Here is a table of 10 point defects in crystals that contain antimony with their maximum gap near the Fermi level and change in volume per atom, all calculated with rev-vdW-DF2 in VASP 6.6.1.

| crystal | crystal structure | defect | max. gap near the Fermi level (eV) | change in volume (%) |
|---|---|---|---|---|
| Sb2Se3 | Pnma | 6.25% Si | 0.25 | −0.76 |
| GeSb2Te4 | R3m | Mg-doped, cell of 28 atoms | 0.25 | −1.74 |
| Sb2Te2Se | R3m | Sn-doped, cell of 35 atoms | 0.28 | −0.24 |
| BiSbTe2Se | R3m | Zn-doped, cell of 35 atoms | 0.30 | −0.91 |
| Ge2Sb2Te5 | P-3m1 | Hg-doped, cell of 36 atoms | 0.31 | −1.34 |
| GeSb2Te2S2 | R3m | Pb-doped, cell of 28 atoms | 0.36 | 0.21 |
| ScGe2SbTe5 | P3m1 | Pb-doped, cell of 36 atoms | 0.40 | 0.56 |
| YGe2SbTe5 | P3m1 | Zn-doped, cell of 36 atoms | 0.76 | −0.48 |
| SbSI | Pnma | Mg-doped, cell of 24 atoms | 1.55 | −0.44 |
| SbI3 | R-3 | 12.5% Zn | 1.99 | −2.63 |

I could not see any consistent connection between the changes in volume per atom and the maximum gaps near the Fermi level in this set. Pb-doped ScGe2SbTe5 has the largest change in volume per atom, at 0.56 %, while SbI3 with 12.5% Zn has the smallest, at −2.63 %.